Computed layer spacing, minimum direct gap and mean nearest-neighbour distance of sheets that contain silicon

I ran rev-vdW-DF2 calculations in VASP 6.6.1 for 6 sheets that contain silicon, and the table collects the resulting layer spacing, minimum direct gap and mean nearest-neighbour distance.

<table>
<tr><th>crystal</th><th>layer spacing (Å)</th><th>minimum direct gap (eV)</th><th>mean nearest-neighbour distance (Å)</th></tr>
<tr><td>ScSiTe3</td><td>7.089</td><td>0.88</td><td>2.57</td></tr>
<tr><td>SiP</td><td>6.781</td><td>1.59</td><td>2.28</td></tr>
<tr><td>GeSiO3</td><td>6.639</td><td>3.77</td><td>1.83</td></tr>
<tr><td>MgSi2GeO6</td><td>6.132</td><td>2.21</td><td>1.82</td></tr>
<tr><td>SiC</td><td>3.360</td><td>2.01</td><td>1.79</td></tr>
<tr><td>Si3C5</td><td>5.921</td><td>0.70</td><td>1.59</td></tr>
</table>

Of all the entries, GeSiO3 comes out with the largest minimum direct gap (3.77 eV) and Si3C5 with the smallest (0.70 eV). Comparing the minimum direct gap with the mean nearest-neighbour distance across the table, no obvious trend shows up.